# Calculated surface energy, density of states near the Fermi level and work function of films with (10-10) faces

For 18 films with (10-10) faces, the surface energy, density of states near the Fermi level and work function listed here were obtained from calculations with PBEsol, carried out in Quantum ESPRESSO.

```
crystal	crystal structure	film	surface energy (J/m²)	DOS within 0.2 eV of the Fermi level (states/eV per atom)	work function (eV)
Ni2P(10-10)	P-62m	20.1 Å	1.46	0.6	5.05
CoNi2Si6(10-10)	P-3m1	6.6 Å	1.88	0.5	4.88
MoN(10-10)	P6_3/mmc	12.3 Å	2.33	0.5	4.87
Ni3Mo2P(10-10)	P6_3/mmc	12.2 Å	2.91	1.1	4.85
TaSiC2(10-10)	P6_3mc	11.1 Å	1.79	0.2	4.84
Pd2Si(10-10)	P-62m	11.2 Å	1.72	0.3	4.84
ZnCoTe2(10-10)	P-3m1	10.9 Å	0.38	0.5	4.71
TaCu(10-10)	R-3m	5.6 Å	2.15	0.9	4.53
WMoGe2(10-10)	P-3m1	8.2 Å	1.94	0.7	4.49
V2WC3(10-10)	P-62c	4.3 Å	3.41	1.0	4.29
NbW2(10-10)	P-3m1	11.7 Å	3.61	0.6	4.28
BaTl2(10-10)	P6_3/mmc	9.1 Å	0.82	1.1	3.94
ZrHf(10-10)	R-3m	3.6 Å	1.76	1.7	3.93
V2AlC(10-10)	P6_3/mmc	10.0 Å	3.40	0.8	3.91
Nb2N(10-10)	P-31m	13.7 Å	3.02	0.6	3.88
Zr2NbN3(10-10)	P-3m1	5.5 Å	2.66	0.7	3.79
TiN(10-10)	NiAs type	10.1 Å	2.50	0.4	3.26
CsC8(10-10)	P6/mmm	12.9 Å	2.62	0.5	2.88
```

The values of density of states near the Fermi level lie between 0.2 states/eV per atom, found for TaSiC2(10-10), and 1.7 states/eV per atom, found for ZrHf(10-10). Comparison of the density of states near the Fermi level with the surface energy reveals no consistent tendency in either direction. The 3 crystals that contain silicon have a mean density of states near the Fermi level of 0.3 states/eV per atom, while the remaining crystals have a mean of 0.8 states/eV per atom.